For 8 point defects in crystals that contain oxygen I calculated the maximum gap near the Fermi level and maximum atomic spin moment with LDA, using GPAW 26.7.0, and collected the results below. The crystal structures were relaxed with PBE beforehand.

| crystal | crystal structure | defect | max. gap near the Fermi level (eV) | max. spin moment of an atom (μB) |
|---|---|---|---|---|
| Si2GeO6 | C2 | 16.7% N | 3.15 | 0.304 |
| AlGaO3 | R32 | Al vacancy, cell of 39 atoms | 3.49 | 0.232 |
| SnO2 | Cmmm | Sn vacancy (site 2 of 2), −2.4% biaxial strain in the (110) plane, cell of 23 atoms | 1.22 | 0.405 |
| BaSrTi2O6 | Cm | 16.7% N | 0.89 | 0.281 |
| Al2GaInO6 | R3 | Pb-doped, cell of 40 atoms | 1.36 | 0.197 |
| SiO2 | P3_121 | Ga-doped, cell of 27 atoms | 4.95 | 0.103 |
| LiYO2 | P2_1/c | Li-on-Y antisite, cell of 32 atoms | 4.09 | 0.203 |
| FeH4Cl2O2 | C2/m | O vacancy, cell of 35 atoms | 1.02 | 3.458 |

On the whole, maximum atomic spin moment goes down as maximum gap near the Fermi level goes up: where the maximum gap near the Fermi level is larger, the maximum atomic spin moment tends to be smaller. This does not hold for the Al vacancy in AlGaO3 and Pb-doped Al2GaInO6, though: the maximum gap near the Fermi level of the Al vacancy in AlGaO3 is larger (3.49 eV compared with 1.36 eV), yet its maximum atomic spin moment is larger than that of Pb-doped Al2GaInO6 (0.232 μB compared with 0.197 μB). The O vacancy in FeH4Cl2O2 has the largest maximum atomic spin moment in the table at 3.458 μB, and Ga-doped SiO2 the smallest at 0.103 μB.